Crystals of space group R-3c: lattice parameter c, volume per atom and band gap

Below are the calculated lattice parameter c, volume per atom and band gap of 10 crystals of space group R-3c. The calculations used AM05 as implemented in VASP.

```
crystal   c (Å)  volume per atom (Å³)  band gap (eV)
Al2O3    13.022                  8.57          6.129
YAlO3    12.612                 10.06          5.068
InBO3    15.514                 10.57          2.890
LiTaO3   13.688                 10.69          3.208
AlF3     12.537                 11.44          7.788
LaGaO3   13.291                 11.72          3.714
LiBiO3   14.317                 12.20          0.633
Zr3N     15.557                 17.66          0.000
Zr3C     15.859                 18.40          0.000
AlCl3    15.934                 20.53          3.359
```

In most pairs of crystals, the one with the larger lattice parameter c has the smaller band gap. A departure from this pattern is seen for AlCl3 and LiBiO3. Their lattice parameters c are 15.934 Å and 14.317 Å, so AlCl3 has the larger lattice parameter c, but the band gaps are 3.359 eV and 0.633 eV, so the band gap of AlCl3 is larger.

Of the crystals in the table, 4 contain aluminium. Their mean band gap is 5.586 eV, against 1.741 eV for the others. With lattice parameters c of 15.859 Å and 15.934 Å, Zr3C and AlCl3 are almost alike in this respect, but the band gap is 0.000 eV for Zr3C and 3.359 eV for AlCl3.